### Data on mean nearest-neighbour distance and density of states near the Fermi level for crystals that contain tin

Calculations with rSCAN in GPAW 26.7.0 give the mean nearest-neighbour distance and density of states near the Fermi level of 18 crystals that contain tin, collected in the table. The mean atomic mass requires no calculation, as the formula determines it.

| crystal | mean nearest-neighbour distance (Å) | mean atomic mass (u) | DOS within 0.2 eV of the Fermi level (states/eV per atom) |
|---|---|---|---|
| LuHgSn (half-Heusler) | 2.962 | 165 | 0.6 |
| AgAu2Sn (P-6m2) | 2.808 | 155 | 0.4 |
| AuSn2 (fluorite) | 2.917 | 145 | 0.5 |
| PtSn2 (fluorite) | 2.809 | 144 | 0.3 |
| IrSn2 (fluorite) | 2.755 | 143 | 0.4 |
| LuCdSn (half-Heusler) | 2.941 | 135 | 0.6 |
| InSn (P3m1) | 3.296 | 117 | 0.5 |
| PdSn2 (fluorite) | 2.807 | 115 | 0.4 |
| RhSn2 (fluorite) | 2.752 | 113 | 0.4 |
| GeSn2 (fluorite) | 2.997 | 103 | 0.4 |
| CuRh2Sn (Heusler) | 2.672 | 97 | 0.4 |
| GeSn (zinc blende) | 2.651 | 96 | 0.0 |
| GeSn (wurtzite) | 2.647 | 96 | 0.0 |
| MnRh2Sn (Heusler) | 2.714 | 95 | 0.3 |
| ScAgSn (half-Heusler) | 2.805 | 91 | 0.1 |
| ScCuSn (half-Heusler) | 2.682 | 76 | 0.1 |
| SiSn (P-3m1) | 2.548 | 73 | 0.2 |
| AlSn (P3m1) | 2.903 | 73 | 0.5 |

Crystals with a larger mean nearest-neighbour distance tend to have a higher density of states near the Fermi level as well. Compared with CuRh2Sn, ScAgSn has a larger mean nearest-neighbour distance, 2.805 Å against 2.672 Å, and nevertheless a lower density of states near the Fermi level, 0.1 states/eV per atom against 0.4 states/eV per atom. With 3.296 Å, InSn shows the largest mean nearest-neighbour distance. SiSn shows the smallest, with 2.548 Å. CuRh2Sn and GeSn (zinc blende) have nearly the same mean nearest-neighbour distance (2.672 Å and 2.651 Å) but clearly different densities of states near the Fermi level (0.4 states/eV per atom and 0.0 states/eV per atom).